Crystals of space group P3m1 and their volume per atom, density and formation energy

Listed here are 9 crystals of space group P3m1 with their volume per atom, density and formation energy, each obtained from a PBEsol calculation in the unnamed code.

```
crystal,volume per atom (Å³),density (g/cm³),formation energy (eV/atom)
TaCo2Cu,12.8,11.8,0.259
TiNbCo8W2,11.8,11.5,-0.138
Zr3Hf2NbN6,11.4,9.8,-1.765
TaNb3Cr8,13.5,9.0,-0.040
Ga2Cu3Ag,13.7,8.8,0.021
Ni3Cu3Se5S,17.5,6.3,-0.160
GaInSb2,31.6,5.6,-0.064
Zn2CdSe2S,23.1,5.2,-0.664
Al6GaBAs8,21.7,4.0,-0.270
```

For density, the range runs from 4.0 g/cm³ for Al6GaBAs8 up to 11.8 g/cm³ for TaCo2Cu. Crystals with a larger volume per atom mostly have a lower density, though not in every case.

Against this trend, TaCo2Cu has a larger volume per atom than Zr3Hf2NbN6 (12.8 Å³ and 11.4 Å³), but its density of 11.8 g/cm³ is higher than the 9.8 g/cm³ of Zr3Hf2NbN6. The higher density of TaCo2Cu compared with Zr3Hf2NbN6 comes from the mean atomic mass, 90.6 u against 67.3 u. That outweighs the larger volume per atom of TaCo2Cu, since density is mean atomic mass divided by volume per atom. Another exception concerns GaInSb2 and Al6GaBAs8. With 31.6 Å³ against 21.7 Å³, GaInSb2 has the larger volume per atom of the two, but its density (5.6 g/cm³) is higher than that of Al6GaBAs8 (4.0 g/cm³). Although GaInSb2 has the larger volume per atom, it is the denser of the two, because its atoms are heavier on average: 107.0 u against 52.6 u for Al6GaBAs8. Density is mean atomic mass over volume per atom, so this accounts for the difference.